**Volume per atom, net spin moment per atom and formation energy of crystals that contain strontium**

The calculations cover 14 crystals that contain strontium. They were run with PBE in VASP 6.6.1. The table collects the resulting volume per atom, net spin moment per atom and formation energy. Mean atomic mass needs no calculation of the crystal. The formula fixes it.

```
crystal      structure  volume per atom (Å³)  net moment per atom (μB)  mean atomic mass (u)  formation energy (eV/atom)
Sr2ScRuO6          R-3                 13.01                       0.3                  41.7                      -2.497
Sr2HfRuO6         I4/m                 13.14                       0.2                  55.1                      -2.607
Sr3Fe2NiO6      P4/mmm                 13.61                       0.6                  44.1                      -1.883
Sr3ZnFe2O6      P4/mmm                 13.90                       0.5                  44.7                      -1.931
Sr2YRuO6           R-3                 14.02                       0.3                  46.1                      -2.473
SrFe4PbO6         Cmmm                 14.17                       1.0                  51.2                      -1.245
SrDyPbSbO6       F-43m                 14.91                       0.5                  67.5                      -2.190
SrNi3Ge2      P6_3/mmc                 16.88                       0.0                  68.2                      -0.450
SrMn4Cu4As4       I4/m                 16.96                       0.0                  66.2                      -0.206
SrGa3Ni           Cmcm                 19.56                       0.0                  71.1                      -0.444
Sr2Co4Sb3As       Amm2                 20.61                       0.3                  85.1                      -0.417
Sr2CoGe6          C2/m                 21.84                       0.0                  74.4                      -0.297
SrCr2Ga2          F222                 22.65                       0.0                  66.2                       0.201
Sr3Ni3SbAs2     I4_1md                 22.69                       0.0                  78.9                      -0.708
```

Of all crystals in the table, Sr3Ni3SbAs2 has the largest volume per atom, at 22.69 Å³. The smallest volume per atom belongs to Sr2ScRuO6, at 13.01 Å³. The volume per atom and the mean atomic mass tend to go together. A larger volume per atom mostly comes with a higher mean atomic mass.

One exception is SrCr2Ga2 against SrGa3Ni. SrCr2Ga2 has the larger volume per atom (22.65 Å³ against 19.56 Å³). Yet its mean atomic mass is lower: 66.2 u against 71.1 u. We see the same break with Sr3ZnFe2O6 and Sr2HfRuO6. For Sr3ZnFe2O6, the volume per atom is 13.90 Å³. For Sr2HfRuO6, it is 13.14 Å³. So Sr3ZnFe2O6 has the larger volume per atom of the two. Still, its mean atomic mass is lower: 44.7 u for Sr3ZnFe2O6 and 55.1 u for Sr2HfRuO6. Split the table into two groups. The 7 crystals that contain oxygen average 13.82 Å³ in volume per atom. The rest average 20.17 Å³.